## Table of point defects in crystals that contain gallium: maximum shift of a host atom and outward shift of the neighbours

This table covers 7 point defects in crystals that contain gallium. For each, the maximum shift of a host atom and outward shift of the neighbours were computed with PBEsol. VASP was used.

\begin{tabular}{lrrrr}
\hline
crystal & crystal structure & defect & max. shift of a host atom (Å) & mean outward shift of neighbours (Å) \\
\hline
Ga2InAs3 & Pmm2 & As-on-In antisite, cell of 24 atoms & 0.04 & -0.015 \\
Ga2AsP & P3m1 & As-on-P antisite (site 3 of 3), cell of 36 atoms & 0.06 & 0.064 \\
Ga4Sb2AsP & P3m1 & Ga-on-P antisite, cell of 32 atoms & 0.07 & 0.002 \\
GaAlN2 & Cm & N vacancy (site 2 of 6), cell of 35 atoms & 0.10 & -0.050 \\
Al4GaP5 & Imm2 & Ga-on-P antisite (next to 4 Al), cell of 30 atoms & 0.13 & 0.103 \\
Ga2InSb3 & Cm & In-on-Ga antisite (site 2 of 4), cell of 24 atoms & 0.13 & 0.112 \\
GaInSb2 & P3m1 & Sb-on-In antisite, cell of 36 atoms & 0.16 & 0.121 \\
\hline
\end{tabular}

Crystals with a larger maximum shift of a host atom mostly have a larger outward shift of the neighbours as well. This is a tendency, not a strict rule. The N vacancy in GaAlN2 is an exception. Its maximum shift of a host atom is larger than that of the As-on-P antisite in Ga2AsP (0.10 Å against 0.06 Å). Yet its outward shift of the neighbours, -0.050 Å, is smaller than that of the As-on-P antisite in Ga2AsP, 0.064 Å. Of all entries, the maximum shift of a host atom of the Sb-on-In antisite in GaInSb2 is largest (0.16 Å). That of the As-on-In antisite in Ga2InAs3 is smallest (0.04 Å). Of these crystals, 3 contain arsenic. Their mean maximum shift of a host atom is 0.06 Å. For the others, it is 0.13 Å.